Table: density of states near the Fermi level and maximum atomic spin moment of crystals that contain cobalt

The table lists 8 crystals that contain cobalt together with their density of states near the Fermi level and maximum atomic spin moment. All values were calculated with RPBE in VASP. A different method, PBE, was used to relax the structures first.

| crystal | structure | DOS within 0.2 eV of the Fermi level (states/eV per atom) | max. spin moment of an atom (μB) |
|---|---|---|---|
| CoCu3 | R-3m | 0.623 | 1.645 |
| SrCaCo2O4 | I4/mmm | 0.706 | 1.789 |
| LaCoO3 | R-3c | 0.742 | 1.171 |
| CoCu2 | I4/mmm | 0.811 | 1.678 |
| CoAg | WC type | 0.918 | 1.848 |
| Co4PdPt | R-3m | 1.101 | 1.929 |
| CoPd | R-3m | 1.155 | 1.938 |
| Co2Rh | CdI2 type | 1.217 | 1.841 |

Sorting the rows by density of states near the Fermi level reveals a pattern. Crystals whose density of states near the Fermi level is higher tend to have a maximum atomic spin moment that is larger, though not in every case. The tendency does not hold everywhere. Take Co2Rh and Co4PdPt. The density of states near the Fermi level of Co2Rh is 1.217 states/eV per atom and that of Co4PdPt is 1.101 states/eV per atom, so Co2Rh has the higher density of states near the Fermi level. Even so, the maximum atomic spin moment of Co2Rh is smaller than that of Co4PdPt, 1.841 μB compared with 1.929 μB. Of all the crystals here, CoPd has the largest maximum atomic spin moment, with 1.938 μB. The smallest maximum atomic spin moment is found for LaCoO3, with 1.171 μB.